### Distance to the site's neighbours and change in volume per atom of sulfur-doped crystals

The values of distance to the site's neighbours and change in volume per atom below were calculated, not measured. They cover 9 sulfur-doped crystals and were obtained with SevenNet-0+D3(BJ) in SevenNet 0.13.0.

| crystal | crystal structure | defect | mean distance to neighbours (Å) | change in volume (%) |
|---|---|---|---|---|
| TiO2 | P4_2/mnm | S-doped, cell of 24 atoms | 2.29 | 5.41 |
| AlIn2N3 | P3m1 | S-doped, cell of 36 atoms | 2.43 | 2.78 |
| CsCl | rock salt | S-doped, cell of 32 atoms | 3.35 | 0.92 |
| CsMgCl3 | P6_3/mmc | S-doped, cell of 30 atoms | 2.51 | 0.69 |
| GaAlP2 | R3m | S-doped, −2.4% biaxial strain in the (0001) plane, cell of 32 atoms | 2.37 | −0.22 |
| AuBr | P4_2/ncm | S-doped, +1.2% biaxial strain in the (001) plane, cell of 32 atoms | 2.31 | −0.55 |
| MoTeSe | P6_3mc | S-doped, cell of 24 atoms | 2.40 | −0.86 |
| Ga3InTe4 | P3m1 | S-doped, cell of 32 atoms | 2.52 | −1.36 |
| Al6Sb2As3P | Cm | S-doped, cell of 24 atoms | 2.38 | −1.66 |

Between the distance to the site's neighbours and the change in volume per atom, this table shows no clear connection. S-doped TiO2 and S-doped AuBr have nearly the same distance to the site's neighbours, 2.29 Å and 2.31 Å. Their change in volume per atom differs clearly: 5.41 % against −0.55 %. Of all entries, S-doped CsCl has the largest distance to the site's neighbours (3.35 Å). S-doped TiO2 has the smallest (2.29 Å).